# Crystals of space group P-6m2: maximum zone-centre phonon frequency without LO shift, Fermi velocity and phonon-limited resistivity at 300 K

For 12 crystals of space group P-6m2, the maximum zone-centre phonon frequency without LO shift, Fermi velocity and phonon-limited resistivity at 300 K were calculated with r2SCAN using the unnamed plane-wave code, and the results are given below.

<table>
<tr><th>crystal</th><th>max. phonon at Γ, no LO shift (cm⁻¹)</th><th>mean Fermi velocity (×10⁵ m/s)</th><th>resistivity from phonons at 300 K (μΩ cm)</th></tr>
<tr><td>SrCdSi</td><td>272.0</td><td>4.341</td><td>73.12</td></tr>
<tr><td>W2SiB</td><td>688.8</td><td>3.899</td><td>47.67</td></tr>
<tr><td>TaMoC2</td><td>721.9</td><td>3.774</td><td>37.52</td></tr>
<tr><td>TiGa2Ag</td><td>277.0</td><td>3.902</td><td>35.21</td></tr>
<tr><td>ZrNbN2</td><td>643.4</td><td>4.265</td><td>33.87</td></tr>
<tr><td>Mo2AsN</td><td>445.9</td><td>4.554</td><td>30.59</td></tr>
<tr><td>HfTaN2</td><td>655.1</td><td>4.981</td><td>28.94</td></tr>
<tr><td>Mo2GeC</td><td>569.0</td><td>4.629</td><td>23.50</td></tr>
<tr><td>Mo2SbAs</td><td>273.4</td><td>5.120</td><td>20.85</td></tr>
<tr><td>InAu2Sb</td><td>156.5</td><td>9.660</td><td>16.18</td></tr>
<tr><td>InAu2Sn</td><td>151.3</td><td>10.891</td><td>12.20</td></tr>
<tr><td>InCu2Sb</td><td>226.7</td><td>10.193</td><td>7.93</td></tr>
</table>

Of all entries, the phonon-limited resistivity at 300 K of SrCdSi was highest (73.12 μΩ cm), and that of InCu2Sb was lowest (7.93 μΩ cm). Crystals with a higher phonon-limited resistivity at 300 K mostly had a lower Fermi velocity. SrCdSi was an exception when compared with TaMoC2. Its phonon-limited resistivity at 300 K was higher, 73.12 μΩ cm against 37.52 μΩ cm, and yet its Fermi velocity was higher, 4.341 ×10⁵ m/s against 3.774 ×10⁵ m/s. The mean phonon-limited resistivity at 300 K was 12.10 μΩ cm for the 3 crystals that contain indium, and 36.81 μΩ cm for the rest.